### Results for crystals of space group P3m1: band gaps

The table below holds the band gaps of 13 crystals of space group P3m1, obtained from RPBE calculations performed in ABINIT. The crystal structures were relaxed beforehand with PBEsol. The mean atomic mass is not a calculated result but follows from the chemical formula.

| crystal | band gap (eV) | mean atomic mass (u) |
|---|---|---|
| Si7C | 0.000 | 26 |
| MgCd3TeSe3 | 0.885 | 91 |
| Al3SbN2 | 0.000 | 38 |
| SiSn | 0.000 | 73 |
| Al3SbP2 | 0.334 | 44 |
| InB3N4 | 0.000 | 25 |
| Al3InN4 | 1.555 | 31 |
| Ge5Sn3 | 0.000 | 90 |
| SiGe | 0.517 | 50 |
| Y2Sc3GaN6 | 0.337 | 39 |
| Al3SbAs2 | 0.749 | 59 |
| Ge5Pb3 | 0.000 | 123 |
| SiC | 1.802 | 20 |

The band gap grows steadily as one element descends its group: Al3SbN2 0.000 eV, Al3SbP2 0.334 eV, Al3SbAs2 0.749 eV. The band gap varies without a discernible dependence on the mean atomic mass.

The band gaps given here, computed with RPBE, are expected to lie below measured values.